We start with 17 crystals that contain aluminium. Their band gaps were calculated with PBEsol+D3(BJ) in PySCF, and the table shows the results. The structures themselves come from an earlier relaxation with PBEsol, not from the method used for the properties. The mean atomic mass in the table is not a calculated result. It follows directly from the chemical formula.

| crystal | structure | band gap (eV) | mean atomic mass (u) |
|---|---|---|---|
| AlGa2P3 | P3m1 | 1.456 | 43.23 |
| GaAlP2 | P3m1 | 1.376 | 39.66 |
| AlGa2As3 | P3m1 | 0.677 | 65.20 |
| Al3In2P5 | R3m | 0.996 | 46.55 |
| AlP | wurtzite | 1.853 | 28.98 |
| AlGa2P3 | I-4m2 | 1.481 | 43.23 |
| Al2AsP | R3m | 1.291 | 39.96 |
| GaAlAs2 | P3m1 | 0.655 | 61.64 |
| Al2In3As2P3 | R3m | 0.661 | 64.12 |
| GaAlN2 | P3m1 | 2.800 | 31.18 |
| AlGaIn2S6 | P-6m2 | 0.255 | 51.87 |
| AlGa2Sb3 | P3m1 | 0.237 | 88.62 |
| Al3Ga2InN6 | P3m1 | 1.143 | 34.94 |
| AlN | wurtzite | 4.189 | 20.49 |
| AlP | zinc blende | 1.486 | 28.98 |
| AlGaIn2O6 | P-6m2 | 1.693 | 42.23 |
| AlInAsP | Pmm2 | 1.016 | 61.92 |

Crystals with a larger band gap tend to have a lower mean atomic mass, although the trend is not strict. Not every pair follows this pattern. Compare AlGa2P3 (I-4m2) and Al3Ga2InN6: AlGa2P3 (I-4m2) has the larger band gap, 1.481 eV to 1.143 eV, and still its mean atomic mass, 43.23 u, is higher than the 34.94 u of Al3Ga2InN6.

We see a further exception when AlGa2As3 is compared with AlGaIn2S6. Here AlGa2As3 has the larger band gap, 0.677 eV against 0.255 eV for AlGaIn2S6. Its mean atomic mass, however, is higher: 65.20 u for AlGa2As3 and 51.87 u for AlGaIn2S6. In the series GaAlN2 2.800 eV, GaAlP2 1.376 eV, GaAlAs2 0.655 eV, only one element changes, moving down its group of the periodic table, and the band gap decreases each time. It helps to split the table in two. Of the crystals, 3 contain nitrogen, and their mean band gap is 2.711 eV, whereas the other crystals have a mean of 1.081 eV. At one end of the range is AlN, whose band gap is largest in the table at 4.189 eV, and at the other end is AlGa2Sb3, whose band gap is smallest, at 0.237 eV.